Below you will find 7 crystals of space group P-1 that contain oxygen. Their density and lattice parameter c were computed with rigid-ion Morse in LAMMPS 22 Jul 2025.

```
crystal,density (g/cm³),c (Å)
SiGeSn2O8,6.238,5.4469
TiGeSn2O8,6.167,5.5401
ZrSiGe2O8,5.474,5.3185
MgGe2O5,4.929,6.9139
Li2TiCoO4,4.197,5.8638
Al2SiO5,3.702,7.8269
Li4GeO4,2.954,7.6724
```

Among these crystals, SiGeSn2O8 has the highest density (6.238 g/cm³) and Li4GeO4 the lowest (2.954 g/cm³). If you compare pairs of crystals, the one with the higher density mostly has the smaller lattice parameter c. Compare SiGeSn2O8 with ZrSiGe2O8: SiGeSn2O8 has a higher density (6.238 g/cm³ versus 5.474 g/cm³), and still its lattice parameter c of 5.4469 Å is larger than the 5.3185 Å of ZrSiGe2O8.